# Computed band gaps for a set of crystals that contain bromine

Table 1 gives calculated values of band gaps for 10 crystals that contain bromine. The calculations used LDA and were run in the unnamed plane-wave code. The mean atomic mass is not a calculated result. It follows directly from the chemical formula.

| crystal | band gap (eV) | mean atomic mass (u) |
|---|---|---|
| CsSnBr3 (cubic perovskite) | 0.00 | 98 |
| AuBr (I4_1/amd) | 1.20 | 138 |
| TlBr (CsCl type) | 1.37 | 142 |
| TlBr (Fm-3m) | 1.49 | 142 |
| PbBiBrO2 (I4mm) | 1.64 | 106 |
| BiBrO (P4/nmm) | 2.04 | 102 |
| SnBr4 (P2_1/c) | 2.12 | 88 |
| LiBr (CsCl type) | 3.08 | 43 |
| RbBr (zinc blende) | 3.92 | 83 |
| LiBr (zinc blende) | 4.85 | 43 |

Where the band gap is larger, the mean atomic mass is usually lower. One exception concerns TlBr (Fm-3m) and CsSnBr3. Of the two, TlBr (Fm-3m) has the larger band gap, at 1.49 eV compared with 0.00 eV. Its mean atomic mass of 142 u is nevertheless higher than the 98 u found for CsSnBr3. The band gap ranges from 0.00 eV for CsSnBr3 to 4.85 eV for LiBr (zinc blende).